**Crystals of space group P3m1: mean nearest-neighbour distance and Poisson's ratio**

The table lists the mean nearest-neighbour distance and Poisson's ratio of 12 crystals of space group P3m1, calculated with PBEsol in VASP 6.6.1. The mean atomic mass in the table follows from the formula rather than from the calculations.

```
crystal      mean nearest-neighbour distance (Å)  Poisson's ratio  mean atomic mass (u)
Cd3HgTe2Se2                                2.690             0.36                 118.9
Cd2PI                                      2.593             0.37                  95.7
BeCd2Te2Se                                 2.572             0.38                  94.7
AlGa2Sb3                                   2.652             0.26                  88.6
TaVC                                       2.079             0.28                  81.3
MgZnAsI                                    2.515             0.36                  72.9
InB2SbP2                                   2.153             0.28                  53.4
ScCuS2                                     2.324             0.32                  43.2
WSi3C4                                     1.903             0.24                  39.5
GaBPN                                      1.773             0.21                  31.4
Al2PN                                      2.025             0.30                  24.7
NaLi5P2                                    2.513             0.20                  15.0
```

- As a rule, the mean atomic mass is higher where the Poisson's ratio is higher.
- The tendency does not hold for ScCuS2 and AlGa2Sb3. Although ScCuS2 has a higher Poisson's ratio (0.32 against 0.26), its mean atomic mass is lower than that of AlGa2Sb3 (43.2 u against 88.6 u).
- The lowest Poisson's ratio belongs to NaLi5P2 (0.20), the highest Poisson's ratio to BeCd2Te2Se (0.38).